The elastic constant C12, elastic constant C44 and lattice parameter a given here for 9 crystals with the cubic perovskite structure are computed values. They come from HSE06 calculations carried out with the unnamed code.

```
crystal	C12 (GPa)	C44 (GPa)	a (Å)
LiTaO3	80.59	76	3.9230
NaTaO3	80.71	88	3.9401
KTaO3	85.14	110	3.9862
TaAgO3	107.82	73	3.9573
BaTiO3	118.41	138	3.9769
BaGeO3	122.57	166	3.9018
SrGeO3	125.08	162	3.7966
CaGeO3	128.91	149	3.7308
BaSiO3	165.30	231	3.7745
```

Of all crystals listed, BaSiO3 has the highest elastic constant C44 (231 GPa). TaAgO3 has the lowest elastic constant C44 (73 GPa). The elastic constant C12 generally increases with the elastic constant C44. This holds for most, though not necessarily all, of the crystals.

Compare NaTaO3 with TaAgO3. The elastic constant C44 is 88 GPa for NaTaO3 and 73 GPa for TaAgO3. The elastic constant C12, however, is 80.71 GPa for NaTaO3 and 107.82 GPa for TaAgO3, so that of NaTaO3 is lower. Splitting the table helps here. The 4 crystals that contain tantalum average 87 GPa in elastic constant C44, and the rest average 169 GPa. The elastic constant C44 grows steadily along CaGeO3 149 GPa, SrGeO3 162 GPa, BaGeO3 166 GPa. Only one element changes, moving down a single group.